Antimony-doped crystals: distance to the site's neighbours and change in volume per atom

This table covers 8 antimony-doped crystals. It shows distance to the site's neighbours and change in volume per atom. These were computed with PBEsol, using the unnamed plane-wave code.

```
crystal    crystal structure                      defect  mean distance to neighbours (Å)  change in volume (%)
Cs2SiF6                Fm-3m  Sb-doped, cell of 36 atoms                           2.0442                  3.17
Ge3Sn3N8                  Pm  Sb-doped, cell of 28 atoms                           2.0315                  3.17
PtS                   P4_2/m  Sb-doped, cell of 32 atoms                           2.6267                  3.14
GaAs                wurtzite  Sb-doped, cell of 36 atoms                           2.7197                  2.74
Ir4SiGe3                  R3  Sb-doped, cell of 32 atoms                           2.8752                  2.39
GeSn                     R3m  Sb-doped, cell of 30 atoms                           2.7426                  2.06
MgCdHgTe3               P3m1  Sb-doped, cell of 48 atoms                           2.7557                 −0.04
Sn3PbTe4                Cmmm  Sb-doped, cell of 32 atoms                           3.0724                 −0.87
```

Compare Sb-doped Cs2SiF6 and Sb-doped PtS. The change in volume per atom is almost equal (3.17 %, 3.14 %). The distance to the site's neighbours is not (2.0442 Å, 2.6267 Å). Compare change in volume per atom and distance to the site's neighbours. In most cases, the crystal with the larger change in volume per atom has the smaller distance to the site's neighbours. Compare Sb-doped Ir4SiGe3 with Sb-doped GeSn. Sb-doped Ir4SiGe3 has the larger change in volume per atom: 2.39 % against 2.06 %. Its distance to the site's neighbours is larger, though: 2.8752 Å against 2.7426 Å.